Calculations with PW91 in SIESTA 5.4.2 gave the Fermi velocity, density of states near the Fermi level, density and volume per atom of 19 crystals of two elements. The table shows the results.

| crystal | structure | mean Fermi velocity (×10⁵ m/s) | DOS within 0.2 eV of the Fermi level (states/eV per atom) | density (g/cm³) | volume per atom (Å³) |
|---|---|---|---|---|---|
| TiSi | rock salt | 3.42 | 0.30 | 3.8 | 16.6 |
| VN | zinc blende | 2.32 | 1.13 | 4.9 | 11.1 |
| ZrRu3 | Cu3Au type | 4.51 | 1.13 | 10.5 | 15.6 |
| AlAg | NiAs type | 8.66 | 0.34 | 6.5 | 17.2 |
| SiC | rock salt | 5.25 | 0.17 | 3.9 | 8.5 |
| AlAs | rock salt | 7.19 | 0.42 | 4.5 | 18.9 |
| Sc2V | P-6m2 | 2.69 | 1.07 | 3.9 | 20.1 |
| NaMg | Pmmn | 8.62 | 0.45 | 1.4 | 28.0 |
| TiZn3 | Cu3Au type | 3.56 | 0.79 | 6.8 | 14.9 |
| WN | wurtzite | 3.92 | 0.69 | 13.7 | 12.0 |
| PdSi | NiAs type | 8.95 | 0.35 | 6.9 | 16.1 |
| MnPd | R-3m | 5.10 | 0.70 | 8.7 | 15.3 |
| CoAs | NiAs type | 4.20 | 0.73 | 7.9 | 14.0 |
| SiGe | NiAs type | 11.35 | 0.37 | 4.5 | 18.8 |
| InTe2 | P-3m1 | 7.14 | 0.60 | 6.5 | 31.5 |
| HfSi | Cmmm | 5.02 | 0.47 | 9.6 | 17.9 |
| LuH2 | fluorite | 7.16 | 0.19 | 9.4 | 10.4 |
| MnFe2 | Fmmm | 3.02 | 1.08 | 8.2 | 11.3 |
| NiAs | NiAs type | 5.15 | 0.62 | 7.5 | 14.8 |

Crystals with a higher Fermi velocity mostly have a lower density of states near the Fermi level. InTe2 and TiSi go against this trend. InTe2 has the higher Fermi velocity of the two, 7.14 ×10⁵ m/s against 3.42 ×10⁵ m/s. Yet its density of states near the Fermi level is higher: 0.60 states/eV per atom against 0.30 states/eV per atom. This is not the only exception. For SiGe and SiC, the Fermi velocity is 11.35 ×10⁵ m/s and 5.25 ×10⁵ m/s, so SiGe has the higher Fermi velocity. The density of states near the Fermi level is 0.37 states/eV per atom for SiGe and 0.17 states/eV per atom for SiC, so the density of states near the Fermi level of SiGe is higher. SiC and NiAs have nearly the same Fermi velocity, 5.25 ×10⁵ m/s and 5.15 ×10⁵ m/s. Their density of states near the Fermi level differs clearly: 0.17 states/eV per atom against 0.62 states/eV per atom.